### Tantalum vacancies: calculated outward shift of the neighbours and maximum shift of a host atom

For 15 tantalum vacancies, the outward shift of the neighbours and maximum shift of a host atom were obtained from PET-OMat-S calculations in UPET 0.3.1 and are collected in the following table.

\begin{tabular}{lrrrr}
\hline
crystal & crystal structure & defect & mean outward shift of neighbours (Å) & max. shift of a host atom (Å) \\
\hline
TiTaAl2 & Pmmm & Ta vacancy, cell of 31 atoms & 0.0 & 0.037 \\
TaNbP2 & Imm2 & Ta vacancy, cell of 35 atoms & 0.0 & 0.063 \\
TaSiAs & P4/nmm & Ta vacancy, cell of 23 atoms & 0.0 & 0.065 \\
TaMo3N4 & P-3m1 & Ta vacancy, cell of 31 atoms & 0.0 & 0.082 \\
Ta2Nb3WC3N3 & P31m & Ta vacancy, cell of 35 atoms & 0.1 & 0.119 \\
TaMoN2 & P6\_3/mmc & Ta vacancy, cell of 31 atoms & 0.1 & 0.169 \\
Ta5MoN6 & P-31m & Ta vacancy (site 1 of 3), cell of 35 atoms & 0.0 & 0.171 \\
Ti3TaN4 & P-3m1 & Ta vacancy, cell of 31 atoms & 0.1 & 0.181 \\
TiTaSi4 & F222 & Ta vacancy, cell of 35 atoms & -0.1 & 0.194 \\
TaSiC2 & P6\_3mc & Ta vacancy, cell of 31 atoms & 0.1 & 0.209 \\
SrTaO3 & cubic perovskite & Ta vacancy, cell of 39 atoms & 0.1 & 0.318 \\
TaNbCN & Amm2 & Ta vacancy (site 1 of 3), cell of 23 atoms & 0.0 & 0.334 \\
Ta4GeC3 & P-43m & Ta vacancy, cell of 63 atoms & 0.2 & 0.399 \\
Ta3NbO10 & Amm2 & Ta vacancy (site 1 of 3), cell of 27 atoms & -0.1 & 0.551 \\
TaNb3P4 & Pm & Ta vacancy, cell of 31 atoms & -0.2 & 0.568 \\
\hline
\end{tabular}

Among the crystals considered, the Ta vacancy in TaNb3P4 has the largest maximum shift of a host atom, at 0.568 Å, while the smallest maximum shift of a host atom, 0.037 Å, is obtained for the Ta vacancy in TiTaAl2. When the maximum shift of a host atom is compared with the outward shift of the neighbours, no clear pattern emerges.